Survey of density and maximum zone-centre phonon frequency without LO shift in crystals of space group P-4m2

Calculations with PET-OMAD-S in UPET gave the density and maximum zone-centre phonon frequency without LO shift of the 11 crystals of space group P-4m2 shown below. Mean atomic masses are taken from the formulas, not from the calculations.

```
crystal       mean atomic mass (u)  density (g/cm³)  max. phonon at Γ, no LO shift (cm⁻¹)
MgHg3O4                      86.26              9.0                                   529
B2AsN                        27.64              4.8                                   820
Cs2Sr2Br3Cl3                 78.71              3.4                                   251
B2PN                         16.65              3.2                                   910
B2SbN                        39.35              5.6                                   864
Ga2SbN                       68.80              6.1                                   439
Pb2TeS                      143.51              6.0                                   184
HfGe2Pb                     132.74              7.4                                   226
Al6BiSb5                     81.64              4.6                                   339
NbAlO4                       30.65              5.2                                   717
Si7Ge                        33.65              2.8                                   496
```

- A higher maximum zone-centre phonon frequency without LO shift generally goes with a lower mean atomic mass.
- The trend does not hold for MgHg3O4 against Cs2Sr2Br3Cl3. Although MgHg3O4 has a higher maximum zone-centre phonon frequency without LO shift, 529 cm⁻¹ compared with 251 cm⁻¹, its mean atomic mass of 86.26 u is higher than the 78.71 u of Cs2Sr2Br3Cl3.
- Likewise, the maximum zone-centre phonon frequency without LO shift of B2SbN is higher than that of NbAlO4 (864 cm⁻¹ against 717 cm⁻¹), but its mean atomic mass, at 39.35 u, is higher than that of NbAlO4 (30.65 u).